Calculations with PBE+D3(BJ) in VASP 6.6.1 provided the distance to the site's neighbours and change in volume per atom of the 15 point defects in crystals that contain bismuth in the table.

| crystal | crystal structure | defect | mean distance to neighbours (Å) | change in volume (%) |
|---|---|---|---|---|
| BiSbTe2Se | R3m | 25% I, +1.5% biaxial strain in the (0001) plane | 3.229 | 1.3 |
| BiSb3Te5Se | R3m | As-doped, cell of 30 atoms | 2.763 | -1.9 |
| BiSbTe2S | R3m | Br-doped, cell of 35 atoms | 3.136 | 1.5 |
| VBiS4 | P-6m2 | Cd-doped, cell of 24 atoms | 2.631 | -5.1 |
| BiSb3Te2Se4 | Pm | Sn-doped, cell of 30 atoms | 2.821 | -0.6 |
| Al2Cu2Bi2S3Cl8 | P6_3/m | Sn-doped, cell of 34 atoms | 2.824 | -0.2 |
| BiSb3Se6 | R3m | 16.7% Br | 2.971 | 4.6 |
| Bi2TeSe2 | R-3m | Sb-doped, cell of 35 atoms | 3.164 | -0.9 |
| Bi2Se3 | R-3m | 16.7% Cl, −1% biaxial strain in the (0001) plane | 2.905 | 1.3 |
| BiI | C2/m | Te-doped, cell of 24 atoms | 2.959 | -1.6 |
| BiSb3Te4Se2 | P1 | Cl-doped, cell of 30 atoms | 2.970 | 0.8 |
| Bi5SbSe6 | P3m1 | Sn-doped, cell of 36 atoms | 2.987 | -0.7 |
| BiSb3Te5S | R3m | As-doped, cell of 40 atoms | 2.780 | -1.5 |
| BiSe | P-3m1 | N-doped, cell of 36 atoms | 2.284 | -2.1 |
| Bi5SbTe5Se4 | P3m1 | 25% I | 3.209 | 4.3 |

A larger distance to the site's neighbours is mostly accompanied by a larger change in volume per atom in this table. Sb-doped Bi2TeSe2 and Bi2Se3 with 16.7% Cl do not follow this trend. Sb-doped Bi2TeSe2 has the larger distance to the site's neighbours (3.164 Å against 2.905 Å), but its change in volume per atom is smaller (-0.9 % against 1.3 %). The distance to the site's neighbours is almost equal for BiSb3Se6 with 16.7% Br and Sn-doped Bi5SbSe6, at 2.971 Å and 2.987 Å. The change in volume per atom, in contrast, is 4.6 % for BiSb3Se6 with 16.7% Br and -0.7 % for Sn-doped Bi5SbSe6. The distance to the site's neighbours ranges from 2.284 Å for N-doped BiSe to 3.229 Å for BiSbTe2Se with 25% I. The mean distance to the site's neighbours is 3.009 Å over the 8 entries that contain tellurium and 2.794 Å over all other entries.